Point defects in crystals that contain gallium: maximum gap near the Fermi level, change in volume per atom and distance to the site's neighbours

For 10 point defects in crystals that contain gallium we have calculated the maximum gap near the Fermi level, change in volume per atom and distance to the site's neighbours with PBEsol, and the runs were done in VASP 6.6.1. The results are tabulated below.

| crystal | crystal structure | defect | max. gap near the Fermi level (eV) | change in volume (%) | mean distance to neighbours (Å) |
|---|---|---|---|---|---|
| AlGaIn2O6 | Cm | Sn-doped, cell of 30 atoms | 1.127 | 0.66 | 2.02 |
| Al5GaAs3P3 | P3m1 | 8.33% S | 0.742 | −0.80 | 2.44 |
| AlGa2InP4 | P-42m | Hg-doped, cell of 32 atoms | 1.208 | 1.14 | 2.51 |
| GaN | wurtzite | Hf-doped, cell of 36 atoms | 1.892 | 3.12 | 2.04 |
| ScGa2InO6 | P-3m1 | Ge-doped, cell of 30 atoms | 1.854 | 1.01 | 1.87 |
| GaAlN2 | P3m1 | Ge-doped, +1.6% biaxial strain in the (0001) plane, cell of 32 atoms | 2.240 | 0.79 | 1.97 |
| GaAl3N4 | P-43m | Se-doped, cell of 32 atoms | 1.951 | 5.13 | 2.35 |
| Al3GaAs2P2 | Cm | Ti-doped, cell of 32 atoms | 0.959 | 0.55 | 2.44 |
| ScGaInN3 | P3m1 | Zn-doped, cell of 24 atoms | 1.399 | 0.42 | 2.22 |
| Al2GaAs3 | Imm2 | 10% Si | 1.192 | −0.34 | 2.40 |

On the whole, crystals with a larger change in volume per atom also have a larger maximum gap near the Fermi level. The tendency is not without exceptions. Sn-doped AlGaIn2O6 goes against this: its change in volume per atom is larger than that of Zn-doped ScGaInN3 (0.66 % against 0.42 %), yet its maximum gap near the Fermi level is smaller (1.127 eV against 1.399 eV). Of the crystals listed, Ge-doped GaAlN2 has the largest maximum gap near the Fermi level, at 2.240 eV, whilst Al5GaAs3P3 with 8.33% S has the smallest, at 0.742 eV.